## Results for crystals of space group R-3m that contain fluorine: band gap on the k-point mesh and net spin moment per atom

Calculations with PBE+U, run in VASP 6.6.1, provide the band gap on the k-point mesh and net spin moment per atom of the 9 crystals of space group R-3m that contain fluorine below. Gaps under 0.1 eV are given as zero.

```
crystal      gap on the k-point mesh (eV)  net moment per atom (μB)
Rb2Ni3GeF12                          3.73                       0.1
Rb2HfCo3F12                          3.21                       0.2
Rb2Ni3SnF12                          3.03                       0.1
Rb2ZrMn3F12                          2.84                       0.3
Nb4Fe3O12F2                          1.95                       0.6
Rb2Ni3PbF12                          1.17                       0.1
Cs2VCuF6                             0.93                       0.0
Cs2MnNi3F12                          0.71                       0.5
CrCu5F8                              0.46                       0.2
```

No clear pattern connects the band gaps on the k-point mesh in this table with the net spin moments per atom. Nb4Fe3O12F2 shows the largest net spin moment per atom in the table, at 0.6 μB, while Cs2VCuF6 shows the smallest net spin moment per atom, at 0.0 μB.